Calculated formation energy and mean nearest-neighbour distance for crystals of space group P6/mmm

The table below lists the formation energy and mean nearest-neighbour distance of 17 crystals of space group P6/mmm, all calculated with PET-OMat-S in UPET.

| crystal | formation energy (eV/atom) | mean nearest-neighbour distance (Å) |
|---|---|---|
| ZrC2 | 0.6972 | 2.085 |
| LaOs3Pb2 | 0.5955 | 2.882 |
| Si2Sn | 0.4096 | 2.656 |
| WSi2 | 0.3946 | 2.535 |
| CoSi2 | 0.3097 | 2.454 |
| HfMn6Sn6 | -0.0768 | 2.748 |
| AgPt3B | -0.2232 | 2.278 |
| KAu5 | -0.2453 | 2.907 |
| ThCu2H2 | -0.2732 | 2.004 |
| BaAl9Fe2 | -0.3162 | 2.543 |
| LuSi2 | -0.4298 | 2.581 |
| ZrAl2 | -0.4420 | 2.703 |
| TbYAl4 | -0.4981 | 2.818 |
| ThPd2H2 | -0.5345 | 1.996 |
| ThSi2 | -0.6169 | 2.643 |
| LaGa3Pd2 | -0.7519 | 2.757 |
| ScH2Cl | -1.0251 | 2.163 |

Within this set, knowing the mean nearest-neighbour distance of a crystal said little about its formation energy. The highest formation energy in the table was found for ZrC2 (0.6972 eV/atom), the lowest formation energy for ScH2Cl (-1.0251 eV/atom).